For 9 crystals of two elements I calculated the density and mean nearest-neighbour distance with HSE03, running the calculations in the unnamed code. The results are in the table that follows. The mean atomic mass is not a result of the calculations. It follows from the formula.

```
crystal  structure  density (g/cm³)  mean nearest-neighbour distance (Å)  mean atomic mass (u)
TiAl        P4/mmm              3.9                                 2.80                    37
Al2Ni        P-62m              4.7                                 2.48                    38
CoSi2     fluorite              5.1                                 2.30                    38
ZnSe     rock salt              6.3                                 2.67                    72
AlAg     CsCl type              6.6                                 2.80                    67
VMo3          Immm              9.5                                 2.68                    85
NbMo3         Immm              9.9                                 2.73                    95
WMo3          Immm             12.6                                 2.72                   118
AlPt     CsCl type             12.8                                 2.66                   111
```

ZnSe and AlPt have nearly the same mean nearest-neighbour distance, 2.67 Å and 2.66 Å, but clearly different densities: 6.3 g/cm³ and 12.8 g/cm³. As far as this table goes, the density does not follow the mean nearest-neighbour distance in any recognisable way.